For 11 crystals of four elements, the table gives the minimum direct gap and effective hole mass. The calculations used GLLB-SC as implemented in GPAW. Structural relaxation had been done with PBEsol before these calculations. The mean atomic mass is not a calculated result. It follows from the formula.

```
crystal,minimum direct gap (eV),hole mass (mₑ),mean atomic mass (u)
ZnHgSeS (P3m1),1.017,0.22,94
ZrPbSeO2 (P4/mmm),1.937,0.19,82
GaInBi2S6 (P-6m2),1.570,0.74,79
Cs2CuBiCl6 (Fm-3m),3.395,0.50,75
LiPb2BiO6 (R3),1.946,2.29,73
ZnCd5SeS5 (P2),2.289,0.37,72
ZrSnPb2O6 (P4mm),4.659,0.76,72
Cs2YAgCl6 (Fm-3m),6.985,0.89,68
LiTi2BiO6 (R3),4.453,2.17,41
Mg2SiGeN4 (P2_1),5.813,1.93,26
NaCNO (R3m),8.364,2.63,16
```

The largest effective hole mass in the table is that of NaCNO, 2.63 mₑ. The smallest is that of ZrPbSeO2, 0.19 mₑ. Crystals with a larger effective hole mass mostly have a lower mean atomic mass.

LiPb2BiO6 and Cs2YAgCl6 go against this tendency. The effective hole mass of LiPb2BiO6 is larger (2.29 mₑ against 0.89 mₑ), yet its mean atomic mass is higher (73 u against 68 u). A second deviation occurs for GaInBi2S6 and ZnCd5SeS5. Although the effective hole mass of GaInBi2S6 is larger (0.74 mₑ against 0.37 mₑ), its mean atomic mass is higher (79 u against 72 u). Averaged over the 3 crystals that contain selenium, the effective hole mass is 0.26 mₑ. The other crystals average 1.49 mₑ.